For 6 crystals of space group P2/m that contain platinum, the table shows formation energy, net spin moment per atom and volume per atom. These are results of r2SCAN calculations run in VASP. Mean atomic mass is taken from the formula rather than calculated.

\begin{tabular}{lrrrr}
\hline
crystal & formation energy (eV/atom) & net moment per atom (μB) & volume per atom (Å³) & mean atomic mass (u) \\
\hline
CoNiPdPt & -0.026 & 0.9 & 13.3 & 104.8 \\
FeNiPdPt & -0.122 & 1.2 & 13.5 & 104.0 \\
MnNiPdPt & -0.289 & 1.3 & 14.0 & 103.8 \\
CrNiPdPt & -0.045 & 1.1 & 13.9 & 103.0 \\
Al7Co5Pt2 & -0.709 & 0.2 & 12.3 & 62.4 \\
Al7Co3Ni2Pt2 & -0.743 & 0.3 & 12.5 & 62.4 \\
\hline
\end{tabular}

The volume per atom ranges from 12.3 Å³ for Al7Co5Pt2 to 14.0 Å³ for MnNiPdPt. The volume per atom and the net spin moment per atom broadly rise together in this table.

One exception: CrNiPdPt has a larger volume per atom than FeNiPdPt, 13.9 Å³ against 13.5 Å³, but a smaller net spin moment per atom, 1.1 μB against 1.2 μB. Among the crystals, the 3 that contain cobalt average 12.7 Å³ in volume per atom. The others average 13.8 Å³.